# Properties of crystals of space group P6_3mc: formation energy, density, volume per atom and band gap

The table below gives the formation energy, density, volume per atom and band gap of 11 crystals of space group P6_3mc, all calculated with r2SCAN+rVV10 in VASP 6.6.1.

| crystal | formation energy (eV/atom) | density (g/cm³) | volume per atom (Å³) | band gap (eV) |
|---|---|---|---|---|
| SiC | -0.364 | 3.234 | 10.3 | 2.58 |
| BiTeCl | -0.705 | 6.228 | 33.1 | 1.49 |
| SnC | 0.668 | 6.757 | 16.1 | 1.06 |
| WTeSe | -0.315 | 9.355 | 23.1 | 0.94 |
| WTeS | -0.461 | 8.865 | 21.4 | 0.73 |
| HfTeSe | -1.090 | 7.562 | 28.2 | 0.31 |
| MnTe2 | -0.408 | 6.417 | 26.8 | 0.00 |
| VBC2 | 0.341 | 3.965 | 9.0 | 0.00 |
| SnTe2 | -0.149 | 6.498 | 31.9 | 0.00 |
| NbTeSe | -0.748 | 6.627 | 25.0 | 0.00 |
| SrSnSe3 | -0.967 | 5.064 | 29.1 | 0.00 |

No consistent connection between the volume per atom and the band gap can be seen among these crystals. The 3 crystals that contain carbon have a mean band gap of 1.21 eV, against 0.43 eV for the others.